### Table of minimum optical phonon frequency, longitudinal speed of sound, maximum zone-centre phonon frequency without LO shift and Young's modulus for crystals that contain arsenic

For 8 crystals that contain arsenic, we calculated the minimum optical phonon frequency, longitudinal speed of sound, maximum zone-centre phonon frequency without LO shift and Young's modulus with PBEsol in the unnamed code, and the results are listed in the table.

```json
[
  {"crystal": "Ga3CuAs2Se2", "structure": "P-4m2", "min. optical phonon at Γ (cm⁻¹)": 55, "longitudinal speed of sound (km/s)": 4.597, "max. phonon at Γ, no LO shift (cm⁻¹)": 270.10, "Young's modulus (GPa)": 89},
  {"crystal": "Ru3OsAs8", "structure": "C2/m", "min. optical phonon at Γ (cm⁻¹)": 87, "longitudinal speed of sound (km/s)": 6.021, "max. phonon at Γ, no LO shift (cm⁻¹)": 310.18, "Young's modulus (GPa)": 289},
  {"crystal": "AlGa3Bi2As2", "structure": "Cmm2", "min. optical phonon at Γ (cm⁻¹)": 39, "longitudinal speed of sound (km/s)": 3.831, "max. phonon at Γ, no LO shift (cm⁻¹)": 318.24, "Young's modulus (GPa)": 72},
  {"crystal": "Al2In2SbAs3", "structure": "Amm2", "min. optical phonon at Γ (cm⁻¹)": 34, "longitudinal speed of sound (km/s)": 4.468, "max. phonon at Γ, no LO shift (cm⁻¹)": 337.96, "Young's modulus (GPa)": 75},
  {"crystal": "Al5SbAs3P", "structure": "R3m", "min. optical phonon at Γ (cm⁻¹)": 43, "longitudinal speed of sound (km/s)": 5.756, "max. phonon at Γ, no LO shift (cm⁻¹)": 426.68, "Young's modulus (GPa)": 96},
  {"crystal": "Al3AsP2", "structure": "Imm2", "min. optical phonon at Γ (cm⁻¹)": 106, "longitudinal speed of sound (km/s)": 7.019, "max. phonon at Γ, no LO shift (cm⁻¹)": 431.41, "Young's modulus (GPa)": 111},
  {"crystal": "Ga3AsPN", "structure": "P3m1", "min. optical phonon at Γ (cm⁻¹)": 58, "longitudinal speed of sound (km/s)": 5.423, "max. phonon at Γ, no LO shift (cm⁻¹)": 564.65, "Young's modulus (GPa)": 114},
  {"crystal": "RbKAs2F12", "structure": "P-1", "min. optical phonon at Γ (cm⁻¹)": 24, "longitudinal speed of sound (km/s)": 2.426, "max. phonon at Γ, no LO shift (cm⁻¹)": 705.99, "Young's modulus (GPa)": 16}
]
```

Of all the crystals listed, Ru3OsAs8 has the highest Young's modulus (289 GPa) and RbKAs2F12 the lowest (16 GPa). In most cases, going to a crystal with a higher Young's modulus also brings a higher minimum optical phonon frequency. The tendency does not hold everywhere. Take Ru3OsAs8 and Al3AsP2: Ru3OsAs8 has the higher Young's modulus, 289 GPa against 111 GPa, but its minimum optical phonon frequency of 87 cm⁻¹ is lower than the 106 cm⁻¹ of Al3AsP2.

A word of caution: whether all of these crystals can be made is not something these calculations reveal. Some exist only on paper.